This brief collects calculated values of formation energy, mean nearest-neighbour distance and density for 12 crystals that contain tin. All calculations were done with r2SCAN in VASP 6.6.1.

```
crystal,formation energy (eV/atom),mean nearest-neighbour distance (Å),density (g/cm³)
Ba3HfSn2S9 (Cmmm),-1.474,2.689,4.89
SrSn2As2 (R-3m),-0.637,2.872,5.63
Zr6AlSn (Pm-3),-0.330,2.847,6.59
Ta4V6SiSn (P-3m1),-0.217,2.605,10.62
Zr6GeSnC6 (R3m),-0.208,2.208,5.45
Ni3Sn (P6_3/mmc),-0.141,2.541,9.74
Ge5Sn (I-4m2),0.038,2.505,5.38
Ge3Sn (P-6m2),0.058,2.497,5.41
SnPb (P4/mmm),0.160,3.106,8.73
CuSn (R-3m),0.213,2.748,8.12
Si7Ge2SnC2 (Cm),0.290,2.120,3.79
SiSn (NiAs type),0.495,2.828,5.42
```

In this table, the formation energy and the mean nearest-neighbour distance show no clear relation to each other. The formation energy ranges from -1.474 eV/atom for Ba3HfSn2S9 to 0.495 eV/atom for SiSn.